Results for crystals that contain zinc: minimum direct gap and formation energy

The table below lists the minimum direct gap and formation energy of 9 crystals that contain zinc, all calculated with PBEsol in the unnamed plane-wave code.

| crystal | minimum direct gap (eV) | formation energy (eV/atom) |
|---|---|---|
| La2TiZnO6 (Fm-3m) | 2.61 | -2.960 |
| ZnBeS2 (I-42d) | 2.97 | -0.962 |
| TiZnN2 (P3m1) | 1.38 | -0.925 |
| Zn3Be2SeS4 (R3m) | 2.06 | -0.843 |
| Zn5Se2S3 (I-4m2) | 1.62 | -0.758 |
| Mg2Zn3Te5 (R3m) | 1.36 | -0.552 |
| MgZn2Cd2Te5 (R3m) | 0.78 | -0.457 |
| Zn2Cd2Te3Se (C2) | 0.77 | -0.437 |
| Zn2HgTe3 (P1) | 0.31 | -0.203 |

Crystals with a higher formation energy tend to have a smaller minimum direct gap, although the trend is not strict. Look at ZnBeS2 and La2TiZnO6 to see that the rule is not strict: ZnBeS2 has a higher formation energy (-0.962 eV/atom against -2.960 eV/atom), but a larger minimum direct gap (2.97 eV against 2.61 eV). The minimum direct gap ranges from 0.31 eV for Zn2HgTe3 up to 2.97 eV for ZnBeS2. Taking the mean minimum direct gap of the 4 crystals that contain tellurium gives 0.81 eV, and the same mean for all the others gives 2.13 eV.